**A look at minimum direct gaps across crystals that contain tin**

We calculated minimum direct gaps for 6 crystals that contain tin with HSEsol, using VASP 6.6.1, and put the results in the table below. The structures themselves were relaxed beforehand with HSE06. The mean atomic mass follows directly from the chemical formula, so no calculation was needed for it.

| crystal | structure | mean atomic mass (u) | minimum direct gap (eV) |
|---|---|---|---|
| GeSnO3 | cubic perovskite | 48 | 3.47 |
| SnO2 | rutile | 50 | 2.83 |
| ZnCdCu4Sn2S8 | C2 | 58 | 1.28 |
| Na2HgSnTe2S2 | Fmm2 | 86 | 0.87 |
| GeSn4Te5 | I4 | 119 | 0.72 |
| MgSnPbSe3 | P3m1 | 98 | 0.58 |

Crystals with a higher mean atomic mass mostly have a smaller minimum direct gap. GeSn4Te5 and MgSnPbSe3 don't follow the trend. The mean atomic mass of GeSn4Te5 is 119 u, that of MgSnPbSe3 98 u, yet GeSn4Te5 has the larger minimum direct gap: 0.72 eV against 0.58 eV. Of all the crystals listed, GeSnO3 comes out with the largest minimum direct gap, 3.47 eV, while MgSnPbSe3 has the smallest, 0.58 eV.